**Computed density, formation energy, band gap and mean nearest-neighbour distance of crystals of space group I4_1/amd**

Here we look at 11 crystals of space group I4_1/amd. For each one the table gives density, formation energy, band gap and mean nearest-neighbour distance, calculated with optB88-vdW using SIESTA 5.4.2.

| crystal | density (g/cm³) | formation energy (eV/atom) | band gap (eV) | mean nearest-neighbour distance (Å) |
|---|---|---|---|---|
| BiVO4 | 6.0 | -2.203 | 2.749 | 1.8489 |
| HfO2 | 8.2 | -3.911 | 4.317 | 2.0690 |
| MgZnO2 | 5.1 | -2.492 | 1.964 | 2.1189 |
| CaZnO2 | 4.8 | -2.625 | 2.482 | 2.1158 |
| LaVO4 | 4.5 | -3.346 | 2.943 | 1.8549 |
| YVO4 | 4.2 | -3.387 | 2.819 | 1.8214 |
| ScVO4 | 3.7 | -3.243 | 2.514 | 1.7892 |
| IrO2 | 10.1 | -0.822 | 0.000 | 1.9889 |
| ZnCdO2 | 7.4 | -1.559 | 0.000 | 2.1207 |
| ScAsO4 | 4.3 | -2.446 | 3.120 | 1.8048 |
| ZrSiO4 | 4.5 | -3.390 | 4.492 | 1.7288 |

Of all the crystals here, IrO2 has the highest formation energy, with -0.822 eV/atom. The lowest formation energy is found for HfO2, with -3.911 eV/atom. The formation energy and the band gap tend to move in opposite directions. A crystal with a higher formation energy usually has a smaller band gap. ScAsO4 and ScVO4 go against this tendency. ScAsO4 has the higher formation energy of the two (-2.446 eV/atom and -3.243 eV/atom), but its band gap of 3.120 eV is larger than that of ScVO4, which is 2.514 eV. Another exception is BiVO4 compared with MgZnO2. BiVO4 has the higher formation energy, -2.203 eV/atom against -2.492 eV/atom. Yet its band gap is larger, 2.749 eV compared with 1.964 eV.